Screening results: minimum direct gap and effective hole mass for crystals that contain oxygen

Using SIESTA with BLYP, we computed the minimum direct gap and effective hole mass for a set of 11 crystals that contain oxygen, listed in the table that follows. Before these calculations, all structures had been relaxed with r2SCAN.

```
crystal	minimum direct gap (eV)	hole mass (mₑ)
Ca2HfO4 (Pbam)	3.93	1.5
TiSiO4 (P-3m1)	3.26	1.1
Ca2GeO4 (Pbam)	3.02	2.0
ZrHf2TiO8 (R3m)	2.10	0.7
Ba2Bi2O5 (P2_1/c)	2.09	1.5
SiCO4 (P-3m1)	1.88	1.3
Ca2PbO4 (Pbam)	1.80	1.9
SnSiO4 (P-3m1)	1.61	2.2
Ba3TiSn2O9 (P4/mmm)	1.48	1.9
MgZnCdO3 (P2_1/m)	1.34	0.9
HfSi2PbO8 (Imm2)	1.31	1.8
```

The effective hole mass does not follow the minimum direct gap in any obvious way here. Calculations like these don't tell us whether all of these crystals can actually be made, and some of them exist only on paper.